Formation energy and net spin moment per atom, calculated for crystals of space group I4mm

Below are 16 crystals of space group I4mm with their formation energy and net spin moment per atom. All values were calculated with PBE using VASP.

| crystal | formation energy (eV/atom) | net moment per atom (μB) |
|---|---|---|
| Fe2Co2Pd3 | -0.02 | 1.46 |
| DyCo2GeSn | -0.42 | 0.96 |
| Co3Ni2Pd2 | 0.04 | 1.00 |
| Zn2InCo9 | 0.13 | 1.09 |
| Ca2Mn6AsP4 | -0.59 | 0.00 |
| La3PrCl4O4 | -3.17 | 0.17 |
| SrCo2SeC | -0.29 | 0.07 |
| MnFePd | 0.05 | 0.00 |
| La5Ga15Co4Hg | -0.49 | 0.00 |
| MnFeCo | 0.05 | 0.00 |
| KNaNiF4 | -2.31 | 0.00 |
| Fe2Co2Pt3 | -0.11 | 1.46 |
| Fe2Co2Ni3 | -0.01 | 1.45 |
| Sr3VMoO7 | -2.63 | 0.05 |
| GdCo2SiGe | -0.71 | 1.42 |
| Sc4Cr6RuGe6 | -0.30 | 0.00 |

Crystals that contain cobalt (10 in the table) average 0.89 μB in net spin moment per atom, and the rest 0.04 μB. In this table the net spin moment per atom and the formation energy show no clear relation.